For 6 titanium-doped crystals that contain tellurium, the table lists the change in volume per atom, substitution energy and distance to the site's neighbours as computed with PBE+D3(BJ). I ran all calculations in VASP 6.6.1.

| crystal | crystal structure | defect | change in volume (%) | substitution energy (eV) | mean distance to neighbours (Å) |
|---|---|---|---|---|---|
| BiSb3Te6 | Cm | Ti-doped, cell of 30 atoms | -1.46 | -0.9 | 2.838 |
| NbWTeSe3 | P3m1 | Ti-doped, cell of 24 atoms | -0.23 | -0.4 | 2.661 |
| BiSbTe3 | R3m | Ti-doped, cell of 35 atoms | -1.36 | -0.5 | 2.851 |
| HfTe2 | CdI2 type | Ti-doped, cell of 27 atoms | -1.29 | 0.5 | 2.800 |
| BiSb3Te3Se3 | R3m | Ti-doped, cell of 30 atoms | -1.34 | -1.3 | 2.737 |
| HfPtTeSe3 | P3m1 | Ti-doped, cell of 24 atoms | -2.11 | 0.8 | 2.619 |

Of all entries, Ti-doped NbWTeSe3 has the largest change in volume per atom (-0.23 %) and Ti-doped HfPtTeSe3 the smallest (-2.11 %). The change in volume per atom does not follow the substitution energy in any clear way here. The energies I report are for neutral defects, where the exchanged atoms come from or go to the pure elements.